Calculations with PBEsol in VASP supplied the minimum optical phonon frequency, entropy at 298 K and mean nearest-neighbour distance shown below for 11 crystals that contain germanium.

| crystal | min. optical phonon at Γ (cm⁻¹) | entropy at 298 K (J/(K·mol of atoms)) | mean nearest-neighbour distance (Å) |
|---|---|---|---|
| Ge2Sn (I4_1/amd) | 48.8 | 37 | 2.55 |
| YAlGe (I4_1md) | 55.2 | 32 | 2.64 |
| CaGe (Cmcm) | 93.2 | 35 | 2.82 |
| MgGeP2 (I-42d) | 98.6 | 26 | 2.38 |
| CdGeO3 (R-3) | 109.4 | 20 | 1.96 |
| GeSnO4 (I4_1/a) | 111.9 | 18 | 1.84 |
| SrGe2 (CdI2 type) | 120.4 | 39 | 2.76 |
| Li2AgGe (F-43m) | 142.6 | 30 | 2.68 |
| NiGe2 (fluorite) | 181.6 | 33 | 2.45 |
| MoSiGe (I4mm) | 202.1 | 24 | 2.62 |
| LiGaGe (half-Heusler) | 216.5 | 29 | 2.57 |

A larger mean nearest-neighbour distance generally goes with a higher entropy at 298 K in this table, with some exceptions. The tendency does not hold for Li2AgGe and Ge2Sn. With a mean nearest-neighbour distance of 2.68 Å, Li2AgGe exceeds Ge2Sn (2.55 Å), while its entropy at 298 K of 30 J/(K·mol of atoms) is lower than the 37 J/(K·mol of atoms) of Ge2Sn. The entropy at 298 K is highest for SrGe2 and lowest for GeSnO4, the two values being 39 J/(K·mol of atoms) and 18 J/(K·mol of atoms).